## Sheets that contain molybdenum and their minimum direct gap and ionisation energy

The table lists the minimum direct gap and ionisation energy of 19 sheets that contain molybdenum. All values were calculated with rev-vdW-DF2 in VASP.

```
crystal                       form  minimum direct gap (eV)  ionisation energy (eV)
WMoTeSe3                  2 layers                     1.20                    4.79
WMoTe4                    2 layers                     1.02                    4.97
MoTe2      turned 180°, Te over Mo                     1.08                    5.03
WMoTe2Se2             single layer                     1.28                    5.12
WMoTe2S2              single layer                     1.36                    5.27
WMoSe4                single layer                     1.51                    5.44
WMo2Se6               single layer                     1.52                    5.47
MoSe2      turned 180°, Se over Se                     1.51                    5.55
MoS2                      4 layers                     1.69                    5.55
WMoS4                     2 layers                     1.65                    5.64
W2MoSe2S4             single layer                     1.72                    5.75
W2MoS6                single layer                     1.75                    5.98
MoSiH4N2              single layer                     1.97                    6.50
WMoBr4O4              single layer                     1.05                    6.98
MoBr2O2               single layer                     1.17                    7.00
Hg2MoO4                   2 layers                     2.12                    7.09
CdMoTeO6                  2 layers                     3.13                    8.20
MoSnO5                single layer                     2.87                    8.46
MoO3                      3 layers                     2.58                    8.68
```

In general, a larger minimum direct gap goes with a higher ionisation energy, with some exceptions. For WMo2Se6 and WMoBr4O4 the order is not as expected. WMo2Se6 has a larger minimum direct gap (1.52 eV against 1.05 eV) and a lower ionisation energy (5.47 eV against 6.98 eV). MoS2 and MoBr2O2 likewise depart from the trend. Of the two, MoS2 has the larger minimum direct gap (1.69 eV and 1.17 eV). The ionisation energy of MoS2 (5.55 eV) is nonetheless lower than that of MoBr2O2 (7.00 eV). Crystals that contain oxygen (6 of them) have a mean minimum direct gap of 2.15 eV, compared with 1.48 eV for the others.